For 9 crystals that contain carbon, formation energies were computed at the PBEsol level with Quantum ESPRESSO, as listed below. Mean atomic mass needs no calculation. The formula fixes it.

```
crystal    structure  mean atomic mass (u)  formation energy (eV/atom)
NbSi4C5          R3m                    27                       -0.07
Ti3V2CN4         R3m                    31                       -1.50
ScZnAlC2       P-4m2                    32                        0.35
V2SiC           R-3m                    35                       -0.52
Zr4Al3C6    P6_3/mmc                    40                       -0.66
Si8PbC           R3m                    44                        0.36
Nb5CN4          I4/m                    53                       -1.12
Zr2Hf2PC3       R-3m                    76                       -1.07
Ge5Sn2C          R3m                    77                        0.31
```

Knowing the formation energy of an entry says little about its mean atomic mass in this table.